Films that contain magnesium and their surface energy, band gap and ionisation energy

Calculations with VASP 6.6.1 at the PBE level furnish the surface energy, band gap and ionisation energy of the 10 films that contain magnesium collected in the following table.

```
crystal           crystal structure    film  surface energy (J/m²)  band gap (eV)  ionisation energy (eV)
BaMgC2O6(11-20)                R-3m   7.6 Å                    0.7            3.8                     6.4
MgGeO3(0001)                    R-3   9.3 Å                    0.9            3.6                     5.8
MgSiO3(100)                    C2/m  15.6 Å                    0.9            3.1                     6.5
MgAlGaO4(11-20)                 R3m   4.8 Å                    0.7            2.7                     6.4
Mg5Te2S3(100)                 I-4m2   8.6 Å                    0.4            2.1                     5.4
Mg3HgSeS3(11-20)               P3m1   6.2 Å                    0.4            2.1                     5.9
Mg2ZnTe2S(11-20)               P3m1   6.5 Å                    0.2            2.1                     5.7
MgCd4TeS4(100)                I-4m2   4.3 Å                    0.3            1.6                     5.3
MgNiO2(10-10)                  R-3m   3.5 Å                    1.5            0.6                     4.9
MgAl2N2(11-20)                 R-3m   7.6 Å                    1.8            0.5                     3.9
```

No evident connection between the surface energy and the ionisation energy emerges from these values.